# On the band gaps of crystals with the wurtzite structure

Using CP2K with PBE+D3(BJ), we computed band gaps for 6 crystals with the wurtzite structure. The values follow. Relaxation of the structures was done earlier with PBE. The column of mean atomic mass needs no calculation, since the formula fixes it.

| crystal | mean atomic mass (u) | band gap (eV) |
|---|---|---|
| ZnTe | 96.5 | 1.080 |
| InAs | 94.9 | 0.000 |
| SiC | 20.0 | 2.368 |
| SnC | 65.4 | 1.448 |
| AlSb | 74.4 | 0.939 |
| LiCl | 21.2 | 5.854 |

A higher mean atomic mass mostly goes with a smaller band gap. One case against the tendency is ZnTe versus InAs: mean atomic mass 96.5 u against 94.9 u, but band gap 1.080 eV against 0.000 eV, so the band gap of ZnTe is larger. Of all entries, LiCl has the largest band gap, at 5.854 eV, and InAs the smallest, at 0.000 eV.